# Table of gap between filled and empty levels, distance to the site's neighbours and change in volume per atom: point defects in crystals that contain strontium

Calculations with PBE in GPAW give the gap between filled and empty levels, distance to the site's neighbours and change in volume per atom of the 8 point defects in crystals that contain strontium collected in the table.

```
crystal     crystal structure                      defect  gap between filled and empty levels (eV)  mean distance to neighbours (Å)  change in volume (%)
Sr                        fcc                    6.25% La                                      0.00                           4.1657                 -1.92
SrGe2               CdI2 type  Ca-doped, cell of 27 atoms                                      0.00                           3.1582                 -0.95
Ba3SrS4                 Pm-3m  Mg-doped, cell of 32 atoms                                      2.32                           3.1258                  0.46
SrCa2MgPb2             Pmn2_1                      25% Ga                                      0.00                           3.1223                 -3.26
SrS                 rock salt  Ba-doped, cell of 32 atoms                                      2.51                           3.1142                  1.31
SrI2                     Pnma   S-doped, cell of 24 atoms                                      0.49                           3.0086                 -1.01
BaSrTi2O6                Amm2                     8.33% N                                      0.50                           1.9959                  2.96
SrTi2PbO6                P4mm                    12.5% Ta                                      0.00                           1.9776                 -0.92
```

As a rule, though not always, the crystals whose change in volume per atom is larger are also those whose gap between filled and empty levels is larger. The tendency has exceptions. One is SrTi2PbO6 with 12.5% Ta, which has a larger change in volume per atom than S-doped SrI2 (-0.92 % against -1.01 %) but a gap between filled and empty levels of 0.00 eV, smaller than the 0.49 eV of S-doped SrI2.